**Calculated density and volume per atom for crystals that contain fluorine**

Using VASP 6.6.1 with PBE, the density and volume per atom were calculated for 12 crystals that contain fluorine. The table below shows what came out. The mean atomic mass in the table comes from the formula of each crystal, not from the calculations.

```json
[
  {"crystal": "LiF", "structure": "P3_121", "density (g/cm³)": 2.128, "volume per atom (Å³)": 10.12, "mean atomic mass (u)": 13.0},
  {"crystal": "TeS2F2", "structure": "P6/mmm", "density (g/cm³)": 3.582, "volume per atom (Å³)": 21.30, "mean atomic mass (u)": 45.9},
  {"crystal": "KZnF3", "structure": "cubic perovskite", "density (g/cm³)": 3.803, "volume per atom (Å³)": 14.10, "mean atomic mass (u)": 32.3},
  {"crystal": "Zr3F2", "structure": "P6/mmm", "density (g/cm³)": 4.658, "volume per atom (Å³)": 22.22, "mean atomic mass (u)": 62.3},
  {"crystal": "Ga2F", "structure": "P6_3mc", "density (g/cm³)": 5.364, "volume per atom (Å³)": 16.35, "mean atomic mass (u)": 52.8},
  {"crystal": "Cu3OF3", "structure": "Pm-3m", "density (g/cm³)": 5.629, "volume per atom (Å³)": 11.11, "mean atomic mass (u)": 37.7},
  {"crystal": "HoAuF4", "structure": "Cmmm", "density (g/cm³)": 6.368, "volume per atom (Å³)": 19.03, "mean atomic mass (u)": 73.0},
  {"crystal": "WBrF3", "structure": "cubic perovskite", "density (g/cm³)": 7.392, "volume per atom (Å³)": 14.41, "mean atomic mass (u)": 64.1},
  {"crystal": "ZnPbF", "structure": "Pmmn", "density (g/cm³)": 7.715, "volume per atom (Å³)": 20.92, "mean atomic mass (u)": 97.2},
  {"crystal": "Nd2Hf2F", "structure": "P4/mmm", "density (g/cm³)": 8.039, "volume per atom (Å³)": 27.45, "mean atomic mass (u)": 132.9},
  {"crystal": "Lu3Hf2F", "structure": "P6/mmm", "density (g/cm³)": 8.724, "volume per atom (Å³)": 28.58, "mean atomic mass (u)": 150.1},
  {"crystal": "Bi3F", "structure": "P6/mmm", "density (g/cm³)": 8.968, "volume per atom (Å³)": 29.90, "mean atomic mass (u)": 161.5}
]
```

Among these crystals, the volume per atom is largest for Bi3F, where it reaches 29.90 Å³. It is smallest for LiF, at 10.12 Å³. In this table, a higher mean atomic mass mostly comes with a larger volume per atom. We should read this as a tendency, since not every pair of crystals follows it. One exception is given by WBrF3 and TeS2F2, with values of mean atomic mass of 64.1 u and 45.9 u and values of volume per atom of 14.41 Å³ and 21.30 Å³. Here the crystal with the higher mean atomic mass, WBrF3, has the smaller volume per atom.